Point defects in crystals that contain nickel, computed maximum atomic spin moment and density of states near the Fermi level

The table lists maximum atomic spin moment and density of states near the Fermi level for 7 point defects in crystals that contain nickel. All values were calculated with r2SCAN in the unnamed code.

```
crystal    crystal structure                                             defect  max. spin moment of an atom (μB)  DOS within 0.4 eV of the Fermi level (states/eV per atom)
FeNi3             Cu3Au type                         Mo-doped, cell of 32 atoms                             3.281                                                        0.7
CoNiRu2                 Pmmm                                           12.5% Fe                             3.115                                                        1.1
MnFe2NiB2               Fmm2                         Li-doped, cell of 36 atoms                             2.911                                                        0.5
FeCo8Ni3               P-31m  Co-on-Ni antisite (site 2 of 2), cell of 36 atoms                             2.823                                                        0.8
Ni4PdPt2                 R3m                                           6.25% Al                             1.062                                                        0.8
Ti3Ni13                P-6m2                                            11.1% V                             0.941                                                        0.8
InNi3             Cu3Au type                         Au-doped, cell of 32 atoms                             0.412                                                        0.7
```

The maximum atomic spin moment is largest for Mo-doped FeNi3 (3.281 μB) and smallest for Au-doped InNi3 (0.412 μB). In this table, the density of states near the Fermi level does not follow the maximum atomic spin moment in any clear way. For the 3 crystals that contain iron, the maximum atomic spin moment averages 3.005 μB. For the remaining crystals it averages 1.383 μB.